This brief collects calculated values of bulk modulus, estimated Vickers hardness and density for 10 crystals that contain silicon. All calculations were done with GFN1-xTB in tblite.

\begin{tabular}{lrrr}
\hline
crystal & bulk modulus (GPa) & estimated Vickers hardness (GPa) & density (g/cm³) \\
\hline
SiGe4Sn5 (Cm) & 65 & 3.5 & 5.414 \\
SiGe3Sn2 (Cm) & 67 & 3.8 & 5.075 \\
Si3Ge5Sn4 (Cm) & 68 & 3.9 & 4.886 \\
Si4GeSn (I-4m2) & 79 & 4.9 & 3.534 \\
Si7Ge4Sn3 (Cm) & 75 & 5.1 & 4.085 \\
Si2Ge5C (P-42m) & 85 & 5.7 & 4.313 \\
SiGe (zinc blende) & 76 & 5.9 & 3.614 \\
Si11Sn (Cm) & 82 & 6.4 & 2.614 \\
Si7SnC8 (F-43m) & 198 & 19.1 & 3.722 \\
Si3C5 (P-43m) & 252 & 26.0 & 3.103 \\
\hline
\end{tabular}

The highest density in the table belongs to SiGe4Sn5, at 5.414 g/cm³, and the lowest to Si11Sn, at 2.614 g/cm³. Crystals with a higher estimated Vickers hardness tend to have a lower density. Compare Si2Ge5C with Si4GeSn: the estimated Vickers hardness is 5.7 GPa for Si2Ge5C and 4.9 GPa for Si4GeSn, so Si2Ge5C has the higher estimated Vickers hardness. Its density, however, is higher, 4.313 g/cm³ against 3.534 g/cm³. Taking only the 7 crystals that contain germanium, the density averages 4.417 g/cm³. The remaining crystals average 3.146 g/cm³.